## Change in volume per atom and density of states near the Fermi level for point defects in crystals that contain silicon

Below are change in volume per atom and density of states near the Fermi level of 19 point defects in crystals that contain silicon. All values were calculated with PBEsol in the unnamed plane-wave code.

| crystal | crystal structure | defect | change in volume (%) | DOS within 0.4 eV of the Fermi level (states/eV per atom) |
|---|---|---|---|---|
| TiNb2MoSi8 | C222 | 12.5% Bi | 8.55 | 0.41 |
| CoNi3Si8 | Cmmm | 12.5% As | 3.71 | 0.29 |
| NiPtSiGe | Pmn2_1 | Pb-doped, cell of 32 atoms | 3.44 | 0.36 |
| PtSi | Pnma | 12.5% Zr | 2.97 | 0.38 |
| Nb2WSi3C6 | P3m1 | As-doped, cell of 48 atoms | 2.78 | 0.29 |
| ThTc2Si2 | I4/mmm | Sn-doped, +1.6% biaxial strain in the (001) plane, cell of 25 atoms | 2.05 | 0.89 |
| Ti2SiGe | C2/m | 14.3% In | 1.86 | 0.65 |
| Si4Ge3SnC2 | Cm | Sb-doped, cell of 30 atoms | 1.72 | 0.10 |
| Pt2Si | P-62m | 16.7% Ge | 1.27 | 0.23 |
| Ni3IrSi4 | Pm | As-doped, cell of 32 atoms | 0.83 | 0.30 |
| ZrTiCoSi2 | I-4m2 | 20% Ta | 0.82 | 0.85 |
| Pt2MoSi3 | Pmc2_1 | Al-doped, cell of 24 atoms | 0.44 | 0.20 |
| Si3Ge2C | Cm | 8.33% As | 0.25 | 0.13 |
| HfTiIr2Si4 | Pm | 6.25% Zn, +2% biaxial strain in the (001) plane | 0.22 | 0.52 |
| CoNi3Si2Ge2 | Pm | 25% Ga | -0.17 | 0.31 |
| ZrNi2Si2 | I4/mmm | Ti-doped, cell of 25 atoms | -1.06 | 0.63 |
| Hf3Co2Si3 | Cmcm | 16.7% Ti | -1.50 | 0.74 |
| Si3Ge3Sn2C2 | R3m | Ga-doped, cell of 30 atoms | -2.14 | 0.17 |
| AgIrSi2 | Pmn2_1 | 25% Co | -2.25 | 0.37 |

Of all crystals here, TiNb2MoSi8 with 12.5% Bi has the largest change in volume per atom and AgIrSi2 with 25% Co the smallest. Sorting by the density of states near the Fermi level leaves the change in volume per atom without a clear pattern.